# A table of band gaps for crystals of space group P4/nmm

Listed in the table are the band gaps of 12 crystals of space group P4/nmm, computed with PW91 using the FLEUR code. The structures themselves come from an earlier relaxation with r2SCAN, not from the method used for the properties. Unlike the other columns, the mean atomic mass needs no calculation of this kind, since it is fixed by the formula.

```
crystal   mean atomic mass (u)  band gap (eV)
LaRh2As2                 98.91          0.000
LaPd2Sb2                119.05          0.000
PbClF                    87.22          3.442
YPd2Sb2                 109.05          0.000
BaClF                    63.93          5.436
GeClF                    42.36          2.506
BaCdPF                   74.93          1.129
LiLaBi2                 140.95          0.000
SrClF                    47.36          5.931
NaMnBi                   95.64          0.418
CdSnO2                   65.78          0.000
BaZnAsF                  74.16          0.243
```

The mean band gap is 4.329 eV for the 4 crystals that contain chlorine and 0.224 eV for all other crystals in the table. A larger band gap and a lower mean atomic mass tend to go together in these crystals, even if not every crystal fits the pattern. One exception is worth pointing out: NaMnBi has a larger band gap than CdSnO2 (0.418 eV against 0.000 eV), but its mean atomic mass is higher, 95.64 u compared with 65.78 u. Comparing PbClF with BaZnAsF gives another counterexample. The band gap of PbClF, at 3.442 eV, is larger than the 0.243 eV of BaZnAsF, whereas its mean atomic mass, at 87.22 u, is higher than the 74.16 u found for BaZnAsF.